The table below gives the electron affinity and energy above the bulk of 6 single layers that contain oxygen, calculated with PBE+D3(BJ) in CP2K 2026.2.

```
crystal  electron affinity (eV)  energy above the bulk (J/m²)
LuBiS2O                   4.080                          0.73
LiIO4                     6.603                          0.61
LaIO                      2.810                          0.34
As2O3                     2.179                          0.26
LiPH2O2                   0.542                          0.25
H3OF                      1.013                          0.17
```

There is a general tendency for the energy above the bulk to be higher where the electron affinity is larger. An exception can be seen in LiIO4, whose electron affinity (6.603 eV) is larger than that of LuBiS2O (4.080 eV), while its energy above the bulk (0.61 J/m²) is lower than that of LuBiS2O (0.73 J/m²). The largest electron affinity belongs to LiIO4 (6.603 eV), and the smallest electron affinity to LiPH2O2 (0.542 eV).